Entries: 6 crystals of space group R-3 that contain fluorine. For each, elastic constant C13, minimum optical phonon frequency, bulk modulus and transverse speed of sound as calculated with PBEsol (VASP 6.6.1).

| crystal | C13 (GPa) | min. optical phonon at Γ (cm⁻¹) | bulk modulus (GPa) | transverse speed of sound (km/s) |
|---|---|---|---|---|
| RbPF6 | 7.18 | 37.6 | 14.6 | 1.54 |
| LiBiF6 | 13.39 | 97.9 | 16.0 | 1.76 |
| LiAsF6 | 14.10 | 90.2 | 18.4 | 2.28 |
| CdSnF6 | 16.78 | 99.7 | 15.1 | 1.78 |
| MgPdF6 | 33.52 | 136.7 | 35.4 | 2.66 |
| ZnPdF6 | 37.84 | 136.0 | 39.4 | 2.36 |

Of all entries, MgPdF6 has the highest minimum optical phonon frequency and RbPF6 the lowest (136.7 cm⁻¹ and 37.6 cm⁻¹). Crystals with a higher minimum optical phonon frequency mostly have a higher elastic constant C13 as well. Exception: LiBiF6 has the higher minimum optical phonon frequency (97.9 cm⁻¹ vs 90.2 cm⁻¹ for LiAsF6), but its elastic constant C13 is lower (13.39 GPa vs 14.10 GPa).